### Crystals of three elements, computed elastic constant C44 and shear modulus

Calculations with PET-MAD-S 1.6 in UPET 0.3.1 were carried out for 16 crystals of three elements. The table gives the resulting elastic constant C44 and shear modulus. The column for mean atomic mass requires no calculation of the kind described above. It is determined by the formula.

```
crystal   structure  mean atomic mass (u)  C44 (GPa)  shear modulus (GPa)
RbAsTe2      P4/mbm                103.90          7                    8
Ga3InSb4      P-4m2                101.38         34                   26
Ga2BSb3        P3m1                 85.92         35                   38
ZnHgS2       P4/mmm                 82.52         36                   30
Hf3Nb2C5     I4/mmm                 78.13        142                  178
ScTaP2        P-6m2                 71.96        107                   79
WMo3N4        P-6m2                 65.96        175                  158
Mg4Te3S       P-4m2                 64.01         20                   14
MgZr2Ti      P4/mmm                 63.66         44                   25
Ga3In2P5        R3m                 59.37         36                   41
Zn8Se3S5       P3m1                 57.52         28                   32
VAlGe2          R3m                 55.80         13                   11
CaAlAs         P3m1                 47.33         37                   31
Co2NF         P-4m2                 37.72         62                   54
Be2CdN2       P-3m1                 31.69         53                   82
Ca2Si3B         R32                 29.20         36                   38
```

The shear modulus ranges from 8 GPa for RbAsTe2 to 178 GPa for Hf3Nb2C5. In most cases, a crystal with a higher elastic constant C44 also has a higher shear modulus. Comparing MgZr2Ti with Ga2BSb3 gives a counterexample. The elastic constant C44 is higher for MgZr2Ti (44 GPa against 35 GPa), while the shear modulus is lower (25 GPa against 38 GPa). For the 3 entries that contain nitrogen, the shear modulus averages 98 GPa. The remaining entries average 42 GPa.